## The volume per atom and density of crystals of space group P4/mmm

With PBEsol+D3(BJ) in VASP, the volume per atom and density were calculated for 9 crystals of space group P4/mmm. The results are listed in the table. The mean atomic mass is fixed by the formula. It is not obtained from the calculations.

| crystal | mean atomic mass (u) | volume per atom (Å³) | density (g/cm³) |
|---|---|---|---|
| TlPt5P | 172.96 | 15.40 | 18.6 |
| Ta4O | 147.96 | 14.75 | 16.7 |
| FePt | 125.46 | 13.06 | 16.0 |
| In3Sb | 116.55 | 24.98 | 7.7 |
| TiTe2 | 101.02 | 26.99 | 6.2 |
| FeNi | 57.27 | 10.43 | 9.1 |
| ZrB | 51.02 | 16.00 | 5.3 |
| BAs | 42.87 | 12.27 | 5.8 |
| Al2Cu | 39.17 | 15.33 | 4.2 |

In most cases, a higher mean atomic mass goes with a higher density. Exceptions may occur. Against this tendency, the density of In3Sb (7.7 g/cm³) is lower than that of FeNi (9.1 g/cm³), although In3Sb has a higher mean atomic mass (116.55 u against 57.27 u). In3Sb is less dense than FeNi, although its atoms are heavier. This is explained by the room they take up. The volume per atom is 24.98 Å³ for In3Sb, against 10.43 Å³ for FeNi. Since density is mean atomic mass divided by volume per atom, the larger volume accounts for the difference. The density ranges from 4.2 g/cm³ for Al2Cu to 18.6 g/cm³ for TlPt5P.